This page collects calculated density of states near the Fermi level and substitution energy for 13 point defects in crystals that contain niobium. The calculations were carried out in the unnamed code at the PBEsol level.

```
crystal    crystal structure                      defect  DOS within 0.4 eV of the Fermi level (states/eV per atom)  substitution energy (eV)
Ta2NbWMo2               Cmm2  Hf-doped, cell of 24 atoms                                                      0.737                     0.494
Ba2Nb5O9              P4/mmm   N-doped, cell of 32 atoms                                                      0.230                     2.532
HfNbAlC                P-3m1   B-doped, cell of 32 atoms                                                      0.370                     1.475
Zr3NbN4                 Cmmm   S-doped, cell of 32 atoms                                                      0.362                     2.432
Nb3Au2                I4/mmm  Cu-doped, cell of 25 atoms                                                      0.644                     0.497
NbMoN2                 P-6m2  Ta-doped, cell of 32 atoms                                                      0.402                     0.027
NbB                     Cmcm   N-doped, cell of 28 atoms                                                      0.292                     1.661
Nb2W2CN3                  Pm  Ti-doped, cell of 24 atoms                                                      0.113                    −2.612
Hf3Nb5N8                Pmm2   O-doped, cell of 32 atoms                                                      0.293                    −1.063
Nb2AlN3                 C2/m   O-doped, cell of 36 atoms                                                      0.315                    −1.753
ZrNb3C4                 R-3m  Hf-doped, cell of 32 atoms                                                      0.332                    −0.128
Nb3Si                  Pm-3n  Sb-doped, cell of 32 atoms                                                      1.037                     0.439
NbAl3                 I4/mmm  Ge-doped, cell of 36 atoms                                                      0.163                     0.389
```

No clear relation between density of states near the Fermi level and substitution energy is seen in this table. The substitution energy of N-doped Ba2Nb5O9, 2.532 eV, is the highest value in the table. At the other end, −2.612 eV is obtained for Ti-doped Nb2W2CN3. In the defect energies, the defects are neutral and the atoms are exchanged with the pure elements.